The volume per atom and maximum atomic spin moment shown for these 7 crystals of four elements come from PBE+U calculations run in VASP.

```
crystal      structure  volume per atom (Å³)  max. spin moment of an atom (μB)
LiCrP2O7          P2_1                 12.01                              2.92
CrFe3Ag4O8        C2/m                 12.03                              4.26
V2Cd2FeO8         Cmce                 13.46                              3.74
Nb5VCr3O21          Cm                 13.59                              2.78
Ba5V3Ni2O15      P-3m1                 13.68                              1.72
Na2V2CrO8         Pba2                 16.31                              2.04
RbVCdF6           Imma                 17.95                              1.89
```

The largest volume per atom is found for RbVCdF6 and the smallest for LiCrP2O7, with 17.95 Å³ and 12.01 Å³. Where the maximum atomic spin moment is larger, the volume per atom is usually smaller. CrFe3Ag4O8 has a larger maximum atomic spin moment than LiCrP2O7 (4.26 μB against 2.92 μB). Its volume per atom, at 12.03 Å³, is nevertheless larger than the 12.01 Å³ of LiCrP2O7.